For 12 point defects in crystals that contain mercury we calculated the defect formation energy and maximum shift of a host atom with MACE-MPA-0 in MACE 0.3.16, and the results are gathered in the table below.

<table>
<tr><th>crystal</th><th>crystal structure</th><th>defect</th><th>defect formation energy (eV)</th><th>max. shift of a host atom (Å)</th></tr>
<tr><td>CsHg2</td><td>cubic Laves</td><td>Cs vacancy, cell of 23 atoms</td><td>−0.64</td><td>1.00</td></tr>
<tr><td>Hg6Te3Se2S</td><td>P3m1</td><td>Hg vacancy (site 6 of 6), cell of 35 atoms</td><td>0.94</td><td>0.28</td></tr>
<tr><td>ZnHgSeS</td><td>P3m1</td><td>S vacancy (site 2 of 4), cell of 47 atoms</td><td>1.20</td><td>1.96</td></tr>
<tr><td>Zn4HgTe5</td><td>R3m</td><td>Hg-on-Te antisite (site 1 of 5), cell of 30 atoms</td><td>2.32</td><td>0.13</td></tr>
<tr><td>Ba2Ca2Cu3HgO8</td><td>P4/mmm</td><td>Cu vacancy (site 2 of 2), cell of 31 atoms</td><td>1.19</td><td>0.11</td></tr>
<tr><td>Cs2HgPdI6</td><td>I4/mmm</td><td>Hg-on-Pd antisite, cell of 40 atoms</td><td>0.05</td><td>0.23</td></tr>
<tr><td>ZnHg2Te3</td><td>C2</td><td>O interstitial, cell of 25 atoms</td><td>−1.03</td><td>0.54</td></tr>
<tr><td>CsHgF3</td><td>P4/mmm</td><td>Hg vacancy, −1.2% biaxial strain in the (001) plane, cell of 29 atoms</td><td>2.64</td><td>0.40</td></tr>
<tr><td>CaHg</td><td>Cmmm</td><td>Ca vacancy, +1% biaxial strain in the (110) plane, cell of 31 atoms</td><td>0.62</td><td>0.08</td></tr>
<tr><td>Zr3Hg</td><td>Pm-3n</td><td>Zr vacancy, cell of 31 atoms</td><td>1.75</td><td>0.29</td></tr>
<tr><td>HgCdTe2</td><td>R3m</td><td>Te-on-Cd antisite, cell of 28 atoms</td><td>1.87</td><td>0.57</td></tr>
<tr><td>Hg</td><td>P6/mmm</td><td>Hg interstitial, cell of 28 atoms</td><td>0.24</td><td>0.61</td></tr>
</table>

We could not find any clear connection between the maximum shift of a host atom and the defect formation energy in these crystals. Splitting the table helps here: the 3 crystals that contain zinc reach a mean maximum shift of a host atom of 0.88 Å, and the remaining ones 0.40 Å. The largest maximum shift of a host atom in the table belongs to the S vacancy in ZnHgSeS (1.96 Å), and the smallest to the Ca vacancy in CaHg (0.08 Å). The defects are neutral, and their energies refer to atoms exchanged with the pure elements.